### Calculated minimum optical phonon frequency and volume per atom: crystals of two elements

Here you find 8 crystals of two elements. For each of them, the minimum optical phonon frequency and volume per atom were calculated with Vashishta in LAMMPS, and the table shows the results.

```
crystal  structure  min. optical phonon at Γ (cm⁻¹)  volume per atom (Å³)
SiC       wurtzite                              263                  10.2
SiC           P3m1                              152                  10.3
SiO2         Fd-3m                             −149                  17.3
SiC         P6_3mc                              185                  10.3
SiO2      P6_3/mmc                             −156                  17.1
SiO2        P6_422                             −101                  13.3
SiO2        P6_222                             −101                  13.3
InP       wurtzite                               79                  25.8
```

In most cases, the crystals whose minimum optical phonon frequency is higher are those whose volume per atom is smaller. One exception is InP, whose minimum optical phonon frequency of 79 cm⁻¹ is higher than the −156 cm⁻¹ of SiO2 (P6_3/mmc), whilst its volume per atom, 25.8 Å³, is larger than 17.1 Å³.

The highest minimum optical phonon frequency in the table belongs to SiC (wurtzite) and the lowest minimum optical phonon frequency to SiO2 (P6_3/mmc). Among the crystals in the table, 4 contain oxygen. Their mean minimum optical phonon frequency is −127 cm⁻¹, compared with 170 cm⁻¹ for all others.

Look for negative values among the phonon frequencies below. Each one marks an imaginary frequency, and this means the structure is not stable as it stands.